# Minimum direct gap and formation energy of crystals of three elements

Calculated values of the minimum direct gap and formation energy follow for 13 crystals of three elements. The method is PBE, and the program is VASP. The mean atomic mass is not a calculated result. It follows from the formula.

```json
[
  {"crystal": "CaHF", "structure": "half-Heusler", "mean atomic mass (u)": 20.0, "minimum direct gap (eV)": 5.07, "formation energy (eV/atom)": -2.22},
  {"crystal": "Zr3TiO8", "structure": "Amm2", "mean atomic mass (u)": 37.5, "minimum direct gap (eV)": 2.86, "formation energy (eV/atom)": -3.27},
  {"crystal": "TiSnO4", "structure": "Pmma", "mean atomic mass (u)": 38.4, "minimum direct gap (eV)": 2.67, "formation energy (eV/atom)": -2.14},
  {"crystal": "Hf5SiN8", "structure": "I-4", "mean atomic mass (u)": 73.8, "minimum direct gap (eV)": 1.85, "formation energy (eV/atom)": -1.38},
  {"crystal": "ScInN2", "structure": "P-4m2", "mean atomic mass (u)": 46.9, "minimum direct gap (eV)": 1.82, "formation energy (eV/atom)": -0.75},
  {"crystal": "GeSiC2", "structure": "I-42d", "mean atomic mass (u)": 31.2, "minimum direct gap (eV)": 1.55, "formation energy (eV/atom)": 0.05},
  {"crystal": "Zr3Ti2O10", "structure": "I4/mmm", "mean atomic mass (u)": 35.3, "minimum direct gap (eV)": 1.45, "formation energy (eV/atom)": -3.10},
  {"crystal": "NaNbN2", "structure": "R-3m", "mean atomic mass (u)": 36.0, "minimum direct gap (eV)": 1.31, "formation energy (eV/atom)": -0.81},
  {"crystal": "ZnSnTe2", "structure": "P6_3mc", "mean atomic mass (u)": 109.8, "minimum direct gap (eV)": 0.86, "formation energy (eV/atom)": -0.24},
  {"crystal": "GaInN2", "structure": "P4/nmm", "mean atomic mass (u)": 53.1, "minimum direct gap (eV)": 0.79, "formation energy (eV/atom)": 0.22},
  {"crystal": "TiSiSe4", "structure": "P2", "mean atomic mass (u)": 65.3, "minimum direct gap (eV)": 0.53, "formation energy (eV/atom)": -0.47},
  {"crystal": "Lu3C2I", "structure": "P-3m1", "mean atomic mass (u)": 112.6, "minimum direct gap (eV)": 0.40, "formation energy (eV/atom)": -0.70},
  {"crystal": "InAlSb2", "structure": "P-4m2", "mean atomic mass (u)": 96.3, "minimum direct gap (eV)": 0.27, "formation energy (eV/atom)": -0.13}
]
```

The formation energy ranges from −3.27 eV/atom for Zr3TiO8 to 0.22 eV/atom for GaInN2. A larger minimum direct gap generally goes with a lower formation energy.

Compare GeSiC2 with Lu3C2I: the minimum direct gap is 1.55 eV and 0.40 eV, so GeSiC2 has the larger minimum direct gap. The formation energy of GeSiC2 (0.05 eV/atom) is nevertheless higher than that of Lu3C2I (−0.70 eV/atom). Of the crystals in the table, 3 contain oxygen. Their mean formation energy is −2.84 eV/atom, against −0.64 eV/atom for the remaining ones.